## Crystals that contain nickel: mean nearest-neighbour distance and formation energy

Here I have collected mean nearest-neighbour distance and formation energy for 9 crystals that contain nickel. All values were calculated with r2SCAN+rVV10, using the unnamed plane-wave code.

```
crystal      structure  mean nearest-neighbour distance (Å)  formation energy (eV/atom)
CaNiO2            Cmcm                                 1.99                       -2.12
In2NiCu7Ag2       Pmm2                                 2.60                        0.08
ScZnNi            Cmcm                                 2.54                       -0.49
NiO2          I4_1/amd                                 1.82                       -0.69
Co3NiSi4            R3                                 2.30                       -0.50
Ni2B            I4/mcm                                 2.11                       -0.30
Ta2Ni3          P4/nmm                                 2.57                       -0.28
CoNi3Si4            R3                                 2.32                       -0.44
NiCu2         fluorite                                 2.33                        0.52
```

Crystals with a larger mean nearest-neighbour distance tend to have a higher formation energy as well, though not in every case. ScZnNi and Ni2B go against this tendency. ScZnNi has the larger mean nearest-neighbour distance (2.54 Å against 2.11 Å), yet its formation energy is lower (-0.49 eV/atom against -0.30 eV/atom). NiCu2 has the highest formation energy here, at 0.52 eV/atom, and CaNiO2 the lowest, at -2.12 eV/atom.